## Mean nearest-neighbour distance, density and formation energy of crystals that contain germanium

Below are 13 crystals that contain germanium. The mean nearest-neighbour distance, density and formation energy shown for them are PBEsol results from GPAW 26.7.0. Keep in mind that the mean atomic mass is not computed. It is fixed by the formula. Calculations like these do not tell us whether all of these crystals can be made. Some of them exist only on paper.

```
crystal	structure	mean atomic mass (u)	mean nearest-neighbour distance (Å)	density (g/cm³)	formation energy (eV/atom)
Ge2Sn2Te3S	Pmmm	99.7	2.9226	6.2	-0.186
Ge2Sn	P-3m1	88.0	2.5129	5.5	0.038
Ge2TeSe	P3m1	88.0	2.7489	6.1	-0.169
GeSnSe2	R-3m	87.3	2.8408	6.1	-0.339
ZnRu2Ge	P4/mmm	85.0	2.5671	10.6	-0.129
WMoSi2Ge2	Amm2	80.2	2.6232	9.4	-0.311
Si4Ge6SnPb	P1	72.8	2.4322	5.1	0.098
Zr4Ni4Si3Ge	Pm	63.0	2.4700	7.1	-0.958
MgCo6Ge6	P6/mmm	62.6	2.4228	8.2	-0.311
ZrZn2Cu4GeS8	Amm2	50.3	2.2868	4.4	-0.648
Zr2Si3GeN8	Pm	32.2	1.8034	4.2	-1.009
TiSiGe2N4O2	P1	30.9	1.7493	3.6	-1.149
MgSi2GeN4	I-4	26.1	1.8729	3.8	-0.705
```

Now compare the mean nearest-neighbour distance with the mean atomic mass. Crystals whose mean nearest-neighbour distance is larger mostly have a higher mean atomic mass too. This is a tendency, not a strict rule. WMoSi2Ge2 and Ge2Sn break the pattern. The mean nearest-neighbour distance of WMoSi2Ge2 is larger: 2.6232 Å against 2.5129 Å. But its mean atomic mass is lower: 80.2 u against 88.0 u.